## Computed band gap, lattice parameter c and volume per atom of selected crystals of space group I-42m that contain arsenic

For 6 crystals of space group I-42m that contain arsenic, the band gap, lattice parameter c and volume per atom were calculated in ABINIT with PBEsol. The results are tabulated here.

```
crystal,band gap (eV),c (Å),volume per atom (Å³)
In4SbAs3,0.000,12.3765,29.72
Cu2AgAsSe4,0.000,10.8508,22.30
Ga4AsPN2,0.000,10.0145,15.89
Ga4SbAs3,0.160,11.5358,24.06
AlGa2InAs4,0.470,11.5517,24.00
Al4SbAs3,1.029,11.5761,24.34
```

Where the volume per atom is larger, the lattice parameter c is usually larger too. Ga4SbAs3 runs against this: its volume per atom is larger than that of AlGa2InAs4 (24.06 Å³ against 24.00 Å³), yet its lattice parameter c is smaller (11.5358 Å against 11.5517 Å). Along Al4SbAs3 11.5761 Å, Ga4SbAs3 11.5358 Å, In4SbAs3 12.3765 Å, one element moves down its group, and the lattice parameter c goes up at some steps and down at others. The 3 crystals that contain antimony have a mean lattice parameter c of 11.8295 Å, the others one of 10.8057 Å. Band gaps calculated with PBEsol are usually smaller than measured ones. Caveat: makeability is not tested here, and some of these crystals exist only on paper.